## Crystals of three elements: Young's modulus, mean nearest-neighbour distance and minimum optical phonon frequency

Here are 11 crystals of three elements. For each one the table gives the Young's modulus, mean nearest-neighbour distance and minimum optical phonon frequency. These are calculated values, from PBEsol runs in VASP.

| crystal | structure | Young's modulus (GPa) | mean nearest-neighbour distance (Å) | min. optical phonon at Γ (cm⁻¹) |
|---|---|---|---|---|
| Ti4BN3 | Pm-3m | 455 | 2.1304 | 273 |
| Al3BN4 | P-43m | 361 | 1.7355 | 332 |
| Al4RuOs | C2/m | 339 | 2.5882 | 132 |
| TiWN | P4/nmm | 289 | 2.1329 | 64 |
| TaInO4 | P2/c | 190 | 1.9673 | 106 |
| HfGeO3 | R3m | 130 | 1.9950 | 161 |
| CsBe4P3 | P4/mmm | 105 | 2.3487 | 74 |
| Sr2PdSe3 | Immm | 59 | 2.6610 | -65 |
| BaLi4N2 | I4_1/amd | 56 | 2.0927 | 57 |
| Ac2ZnPb | Heusler | 42 | 3.4519 | 81 |
| In4N3Cl3 | Cm | 34 | 2.2142 | 40 |

- Compare the Young's modulus with the minimum optical phonon frequency. In most cases the crystal whose Young's modulus is higher also has the higher minimum optical phonon frequency.
- TiWN is an exception. Its Young's modulus is higher than that of HfGeO3 (289 GPa against 130 GPa). Yet its minimum optical phonon frequency is lower: 64 cm⁻¹ against 161 cm⁻¹.
- The highest minimum optical phonon frequency belongs to Al3BN4, with 332 cm⁻¹. The lowest minimum optical phonon frequency belongs to Sr2PdSe3, with -65 cm⁻¹.

Some frequencies in the table are negative. By convention these are imaginary frequencies. Where one appears, the structure is not stable in this form.